Table of net spin moment per atom and band gap for crystals of two elements

The table lists net spin moment per atom and band gap for 9 crystals of two elements, calculated at the HSE06 level with VASP 6.6.1. Before these calculations, all structures had been relaxed with r2SCAN. Mean atomic masses are taken from the formulas, not from the calculations.

<table>
<tr><th>crystal</th><th>structure</th><th>mean atomic mass (u)</th><th>net moment per atom (μB)</th><th>band gap (eV)</th></tr>
<tr><td>TiN</td><td>WC type</td><td>30.94</td><td>0.5</td><td>0.0</td></tr>
<tr><td>VO2</td><td>Fd-3m</td><td>27.65</td><td>0.3</td><td>0.0</td></tr>
<tr><td>Tl3Fe</td><td>P4_2/mnm</td><td>167.25</td><td>0.7</td><td>0.0</td></tr>
<tr><td>VSe</td><td>Cmcm</td><td>64.96</td><td>0.0</td><td>2.4</td></tr>
<tr><td>VF3</td><td>R-3c</td><td>26.98</td><td>0.5</td><td>2.6</td></tr>
<tr><td>NiO</td><td>rock salt</td><td>37.35</td><td>1.0</td><td>3.0</td></tr>
<tr><td>FeF2</td><td>rutile</td><td>31.28</td><td>0.0</td><td>3.8</td></tr>
<tr><td>CrF3</td><td>R-3c</td><td>27.25</td><td>0.8</td><td>4.6</td></tr>
<tr><td>NiF2</td><td>P4_2/mnm</td><td>32.23</td><td>0.0</td><td>6.0</td></tr>
</table>

No clear link between band gap and net spin moment per atom appears among these crystals.